Change in volume per atom and maximum gap near the Fermi level for point defects in crystals that contain tungsten

Calculated change in volume per atom and maximum gap near the Fermi level for 8 point defects in crystals that contain tungsten are given in the table. The calculations used optB88-vdW as implemented in CP2K 2026.2.

```json
[
  {"crystal": "WSeS", "crystal structure": "P3m1", "defect": "8.33% As", "change in volume (%)": -0.339, "max. gap near the Fermi level (eV)": 0.380},
  {"crystal": "WMoS4", "crystal structure": "Pmma", "defect": "P-doped, cell of 24 atoms", "change in volume (%)": -0.529, "max. gap near the Fermi level (eV)": 0.533},
  {"crystal": "W2TeSe3", "crystal structure": "P3m1", "defect": "16.7% Cl", "change in volume (%)": -1.201, "max. gap near the Fermi level (eV)": 0.268},
  {"crystal": "WMo3Se3S5", "crystal structure": "Pm", "defect": "Cl-doped, cell of 24 atoms", "change in volume (%)": 0.239, "max. gap near the Fermi level (eV)": 0.541},
  {"crystal": "WTeS", "crystal structure": "P-3m1", "defect": "As-doped, −2.25% biaxial strain in the (0001) plane, cell of 24 atoms", "change in volume (%)": -1.523, "max. gap near the Fermi level (eV)": 0.265},
  {"crystal": "WMoSe3S", "crystal structure": "P3m1", "defect": "Br-doped, cell of 36 atoms", "change in volume (%)": -0.173, "max. gap near the Fermi level (eV)": 0.474},
  {"crystal": "W3MoTe2Se6", "crystal structure": "Pmm2", "defect": "I-doped, cell of 24 atoms", "change in volume (%)": -0.306, "max. gap near the Fermi level (eV)": 0.482},
  {"crystal": "WTeSe", "crystal structure": "P-6m2", "defect": "Nb-doped, cell of 24 atoms", "change in volume (%)": 0.976, "max. gap near the Fermi level (eV)": 0.204}
]
```

In this set of crystals, the change in volume per atom and the maximum gap near the Fermi level do not appear to be related in any clear way. The largest change in volume per atom in the table belongs to Nb-doped WTeSe (0.976 %), and the smallest to As-doped WTeS (-1.523 %).